For 17 point defects in crystals that contain tungsten, the table gives the distance to the site's neighbours and change in volume per atom as calculated with rev-vdW-DF2 in VASP.

```
crystal     crystal structure                                                                defect  mean distance to neighbours (Å)  change in volume (%)
VWS4                    P-6m2                                            Cr-doped, cell of 24 atoms                            2.315                −1.228
WMoTeSe3                 P3m1                                            Fe-doped, cell of 36 atoms                            2.451                −0.371
HfWSe2S2                 P3m1                                            Cr-doped, cell of 24 atoms                            2.455                −3.013
W4Te2SeS5                  Cm                                                                25% Ta                            2.490                 1.365
W3MoSe4S4                  Pm                                            Cl-doped, cell of 24 atoms                            2.519                −0.414
NbWSe3S                  P3m1                                                              4.17% As                            2.559                −0.207
TiWMoS6                  P3m1                                                              16.7% As                            2.602                −0.583
WMoSeS3                   R3m  Br-doped, −1.5% biaxial strain in the (0001) plane, cell of 24 atoms                            2.652                 0.665
WMo2Te6                  P3m1                                            Fe-doped, cell of 36 atoms                            2.655                −0.252
CrWSe4                  P-6m2                                            Te-doped, cell of 24 atoms                            2.714                 1.674
WMoSe2S2                P-6m2                                            Sb-doped, cell of 24 atoms                            2.786                 1.575
TaWTe4                  P-6m2                                                                25% Sc                            2.864                 1.740
W3MoTe8                  Imm2                                                              12.5% Bi                            2.896                 0.450
W4Te2Se3S3               P3m1                                            Bi-doped, cell of 36 atoms                            2.909                 0.099
TaWSeS3                  P3m1                                                              5.56% Sb                            2.919                 1.786
TaWMo2S8                 P3m1                                                              4.17% Sb                            2.949                 1.355
WMoTe2Se2               P-6m2                                            In-doped, cell of 24 atoms                            2.959                 4.357
```

Crystals with a larger distance to the site's neighbours mostly have a larger change in volume per atom as well. One departure is seen for Fe-doped WMo2Te6, whose distance to the site's neighbours of 2.655 Å is larger than the 2.490 Å of W4Te2SeS5 with 25% Ta, while its change in volume per atom of −0.252 % is smaller than the 1.365 % of W4Te2SeS5 with 25% Ta. A nearly equal distance to the site's neighbours (2.949 Å for TaWMo2S8 with 4.17% Sb, 2.959 Å for In-doped WMoTe2Se2) does not bring a similar change in volume per atom here, since the values are 1.355 % and 4.357 %. The 3 crystals that contain tantalum have a mean distance to the site's neighbours of 2.911 Å, the others one of 2.640 Å.